The data set covers 8 crystals that contain iridium. For each of them the Young's modulus, mean nearest-neighbour distance, minimum optical phonon frequency and density were calculated in MACE 0.3.16 with MACE-MPA-0, and the results are listed in the table.

| crystal | Young's modulus (GPa) | mean nearest-neighbour distance (Å) | min. optical phonon at Γ (cm⁻¹) | density (g/cm³) |
|---|---|---|---|---|
| IrRuO4 (P-42_1m) | 222.60 | 1.977 | 144.67 | 8.962 |
| IrRu3O8 (Cmmm) | 214.07 | 1.978 | 142.65 | 7.846 |
| Co2Ir (C2/m) | 340.77 | 2.552 | 98.62 | 13.855 |
| Ir4SiGe (R-3m) | 213.31 | 2.449 | 86.36 | 15.433 |
| Al3CuPtIr (P4mm) | 129.91 | 2.598 | 63.50 | 10.713 |
| LiMg2In2Ir3 (P-4m2) | 128.44 | 2.756 | 61.72 | 10.894 |
| NiCu2Ir (P3m1) | 193.06 | 2.542 | 34.74 | 12.489 |
| Ti4Cu3Ir (P4/mmm) | 70.94 | 2.668 | −75.42 | 8.146 |

Across the table, crystals with a higher Young's modulus tend to have a higher minimum optical phonon frequency as well, although the trend is not strict. One departure from this trend is Co2Ir: its Young's modulus of 340.77 GPa is higher than that of IrRuO4 (222.60 GPa), yet its minimum optical phonon frequency, 98.62 cm⁻¹, is lower than the 144.67 cm⁻¹ of IrRuO4.

Readers of the phonon tables should take any negative frequency to mean an imaginary frequency, and a structure that shows one is not stable in the form in which it was computed.